Calculated mean nearest-neighbour distance, density of states near the Fermi level and density of crystals of 5 elements

This section treats 6 crystals of 5 elements. The table gives their mean nearest-neighbour distance, density of states near the Fermi level and density, each computed with PBEsol in SIESTA 5.4.2.

| crystal | structure | mean nearest-neighbour distance (Å) | DOS within 0.2 eV of the Fermi level (states/eV per atom) | density (g/cm³) |
|---|---|---|---|---|
| NaSc2AgTe2Se2 | P4/mmm | 2.824 | 0.263 | 5.7 |
| HfTiCo3Si3Ge | Pm | 2.370 | 0.628 | 7.8 |
| CoNiPd2Si2Ge2 | Pm | 2.364 | 0.305 | 8.0 |
| Cu2HgPbSeS3 | Cm | 2.375 | 0.292 | 6.4 |
| Sr2Ti2Sb2OF2 | I4/mmm | 2.415 | 0.396 | 5.4 |
| Zr2HfMoC2N2 | Cm | 2.233 | 0.511 | 8.7 |

A larger mean nearest-neighbour distance tends to go with a lower density in this table. NaSc2AgTe2Se2 and Sr2Ti2Sb2OF2 depart from the trend. With a mean nearest-neighbour distance of 2.824 Å, NaSc2AgTe2Se2 exceeds Sr2Ti2Sb2OF2 (2.415 Å), yet the density of NaSc2AgTe2Se2, 5.7 g/cm³, is higher than that of Sr2Ti2Sb2OF2, 5.4 g/cm³. For the density, Zr2HfMoC2N2 marks the upper end of the table at 8.7 g/cm³, and Sr2Ti2Sb2OF2 marks the lower end at 5.4 g/cm³.

Calculations of this kind do not show whether all of these crystals can be made. Some of them exist only on paper.